For 9 crystals of space group P3m1 that contain nitrogen I computed density, volume per atom and formation energy at the PET-MAD-S 1.6 level in UPET. The table gives the values. I did not calculate the mean atomic mass. It is taken from the formula of each crystal.

```
crystal      mean atomic mass (u)  density (g/cm³)  volume per atom (Å³)  formation energy (eV/atom)
In3Sb2N                       100            5.995                  27.8                      0.1449
In5BN6                         56            6.571                  14.1                      0.0194
Al2In4As3N3                    65            5.507                  19.6                     -0.2026
AlIn5N6                        57            6.461                  14.7                     -0.3130
Al2InN3                        35            4.832                  12.1                     -1.0219
Al3Ga5N8                       34            5.102                  11.0                     -1.0384
HfTaCN                         96           14.100                  11.3                     -1.2417
Y3Sc2AlN6                      39            5.197                  12.5                     -1.8606
ZrHfN2                         74           10.496                  11.8                     -1.9502
```

The largest value of volume per atom in this set, 27.8 Å³, is that of In3Sb2N. The smallest, 11.0 Å³, is that of Al3Ga5N8. As a rule, the volume per atom is larger where the formation energy is higher, though not in every case.

Al3Ga5N8 and Y3Sc2AlN6 are an exception. Al3Ga5N8 has the higher formation energy (-1.0384 eV/atom against -1.8606 eV/atom). Yet its volume per atom is smaller, at 11.0 Å³ against 12.5 Å³. I separated the 5 crystals that contain indium from the rest. Their mean volume per atom is 17.7 Å³, that of the rest 11.7 Å³.